Effective hole mass and density for a set of crystals of four elements

So far, 8 crystals of four elements have been calculated with r2SCAN in VASP, and their effective hole mass and density are listed in the table.

| crystal | structure | hole mass (mₑ) | density (g/cm³) |
|---|---|---|---|
| Sc2AlInN4 | C2/m | 0.7 | 5.4 |
| YAl3InN5 | Imm2 | 0.5 | 5.6 |
| SnPbBr2F2 | P4mm | 1.2 | 6.5 |
| In2CdGeP4 | I-42m | 0.2 | 4.6 |
| La2Lu2N3F3 | Pm | 1.1 | 7.7 |
| Li2BiSbO4 | Pmma | 0.6 | 6.4 |
| ZnGaInTe4 | I-4 | 0.2 | 5.6 |
| NbSi2BiO8 | I-4m2 | 0.6 | 5.8 |

Ranked by density, La2Lu2N3F3 stands at the top with 7.7 g/cm³ and In2CdGeP4 at the bottom with 4.6 g/cm³. With some exceptions, the crystals whose density is higher also show a larger effective hole mass. Against this trend, YAl3InN5 has a higher density than Sc2AlInN4 (5.6 g/cm³ and 5.4 g/cm³), but its effective hole mass of 0.5 mₑ is smaller than the 0.7 mₑ of Sc2AlInN4. Taking the 4 crystals that contain indium separately, their mean density is 5.3 g/cm³, and that of the others 6.6 g/cm³.